# Calculated minimum direct gaps for crystals of four elements

The table lists the minimum direct gaps of 11 crystals of four elements, calculated with LDA in PySCF. Structural relaxation preceded the calculations and was carried out with r2SCAN+rVV10. Mean atomic masses were determined from the formulas and are not computed results.

| crystal | structure | mean atomic mass (u) | minimum direct gap (eV) |
|---|---|---|---|
| HfPt2SnS8 | P2/m | 78.65 | 1.0 |
| ScGe2SbTe5 | P3m1 | 105.55 | 0.4 |
| InGe2SbTe5 | P3m1 | 113.32 | 0.6 |
| LaNbPb2O6 | Pmm2 | 74.22 | 1.9 |
| HfPt2SnSe8 | P2/m | 109.93 | 0.7 |
| GeBi3SbSe7 | P3m1 | 114.51 | 0.2 |
| PtSn3SeS7 | P3m1 | 71.22 | 1.1 |
| Ge2BiSb3Te8 | Pm | 124.31 | 0.3 |
| Pb4Bi4Te5Se5 | Pm | 149.87 | 0.5 |
| Ge4SnTe4Se | R3m | 99.86 | 0.6 |
| GeBi3SbTe7 | P3m1 | 142.88 | 0.4 |

For the majority of entries, a higher mean atomic mass is accompanied by a smaller minimum direct gap. Comparing Pb4Bi4Te5Se5 with GeBi3SbSe7 gives a counterexample. The mean atomic mass of Pb4Bi4Te5Se5 (149.87 u) exceeds that of GeBi3SbSe7 (114.51 u), while the minimum direct gap of Pb4Bi4Te5Se5 (0.5 eV) is larger than that of GeBi3SbSe7 (0.2 eV). Likewise, InGe2SbTe5 has a higher mean atomic mass than ScGe2SbTe5 (113.32 u and 105.55 u, respectively), while the minimum direct gap of InGe2SbTe5 (0.6 eV) is larger than that of ScGe2SbTe5 (0.4 eV). LaNbPb2O6 has the largest minimum direct gap in the table (1.9 eV), and GeBi3SbSe7 the smallest minimum direct gap (0.2 eV).